Crystals that contain nitrogen: formation energies

I computed formation energies for 13 crystals that contain nitrogen with r2SCAN, using GPAW. The results are in the table. Unlike the other columns, the mean atomic mass needs no calculation. The formula gives it.

| crystal | structure | formation energy (eV/atom) | mean atomic mass (u) |
|---|---|---|---|
| TaVN2 | P3m1 | −1.0647 | 65.0 |
| TiWN2 | P-6m2 | −0.9543 | 64.9 |
| Hf4CN3 | C2/c | −1.7503 | 96.0 |
| Ta4N5 | I4/m | −1.2551 | 88.2 |
| HfTaN | P31m | −1.2072 | 124.5 |
| ZrMo3CN3 | P3m1 | −0.6412 | 54.1 |
| Hf3Nb5N8 | Amm2 | −1.4530 | 69.5 |
| YSc2In2N5 | Amm2 | −1.1774 | 47.8 |
| HfMo2N3 | P-6m2 | −0.7589 | 68.7 |
| Hf2TiCN2 | P3m1 | −1.6541 | 74.1 |
| HfTi6N7 | C2/m | −1.9074 | 40.3 |
| HfTi2V3N6 | C2/m | −1.4991 | 42.6 |
| ZnCd5W2N8 | P1 | −0.1643 | 69.2 |

I find no clear relation between the formation energy and the mean atomic mass in this table. I split the table: 7 crystals contain hafnium, with a mean formation energy of −1.4614 eV/atom. The rest have a mean of −0.8762 eV/atom. The formation energy ranges from −1.9074 eV/atom for HfTi6N7 to −0.1643 eV/atom for ZnCd5W2N8.